# Calculated minimum optical phonon frequency, lattice parameter a, formation energy and elastic constant C11 of crystals of space group R32

For 9 crystals of space group R32, the minimum optical phonon frequency, lattice parameter a, formation energy and elastic constant C11 were calculated with r2SCAN. The calculations were run in the unnamed plane-wave code, and the results are collected in the table below.

| crystal | min. optical phonon at Γ (cm⁻¹) | a (Å) | formation energy (eV/atom) | C11 (GPa) |
|---|---|---|---|---|
| W5Mo3 | 107.5 | 7.13 | 0.1011 | 455.6 |
| Ta2NbN3 | 219.9 | 5.10 | -1.3363 | 657.5 |
| Ti3Al2W3 | 74.4 | 7.13 | -0.1683 | 272.1 |
| Ti3Al2Mo3 | 102.0 | 7.10 | -0.2896 | 247.6 |
| W3P2C | 129.3 | 5.45 | -0.1605 | 439.2 |
| ZnSnO3 | 96.0 | 5.26 | -1.7151 | 288.4 |
| In4Se3S3 | 53.6 | 6.77 | -0.6936 | 115.1 |
| ScGaO3 | 174.7 | 5.15 | -2.9084 | 356.8 |
| Ti3W5 | 90.9 | 7.09 | 0.0822 | 284.6 |

The elastic constant C11 ranges from 115.1 GPa for In4Se3S3 to 657.5 GPa for Ta2NbN3. A higher minimum optical phonon frequency usually goes together with a higher elastic constant C11 in this table. Ti3Al2Mo3 and Ti3W5 run against this tendency. Ti3Al2Mo3 has the higher minimum optical phonon frequency (102.0 cm⁻¹ against 90.9 cm⁻¹), yet its elastic constant C11 is lower (247.6 GPa against 284.6 GPa).